### Electron affinity, ionisation energy and band gap of films with (10-10) faces

The values of electron affinity, ionisation energy and band gap in this table are calculated, not measured. They come from r2SCAN runs in VASP for 8 films with (10-10) faces. PBEsol was used for the preceding structure relaxation.

```
crystal,crystal structure,film,electron affinity (eV),ionisation energy (eV),band gap (eV)
LuF3(10-10),P-3m1,16.5 Å,1.61,9.5,7.9
SiC(10-10),wurtzite,"13.3 Å, H-capped",2.14,5.1,3.0
Rb2LiRhCl6(10-10),P-3m1,17.9 Å,3.49,5.6,2.1
AlAs(10-10),wurtzite,10.4 Å,3.74,5.6,1.9
Mg2Zn3SnO6(10-10),–,"10 Å, Sn at the surface",4.21,5.5,1.3
KMgSb(10-10),P6_3mc,4.2 Å,2.33,3.6,1.2
LiSbTe2(10-10),P-3m1,7.4 Å,4.02,5.2,1.2
InN(10-10),–,"12 Å, In at the surface",4.90,5.3,0.4
```

Crystals with a larger band gap mostly have a smaller electron affinity. The tendency has exceptions. AlAs(10-10) and KMgSb(10-10) do not fit the tendency. The band gap is 1.9 eV for AlAs(10-10) and 1.2 eV for KMgSb(10-10). The electron affinity is 3.74 eV for AlAs(10-10) and 2.33 eV for KMgSb(10-10), so the electron affinity of AlAs(10-10) is larger. The band gap is largest for LuF3(10-10), with 7.9 eV. It is smallest for InN(10-10), with 0.4 eV.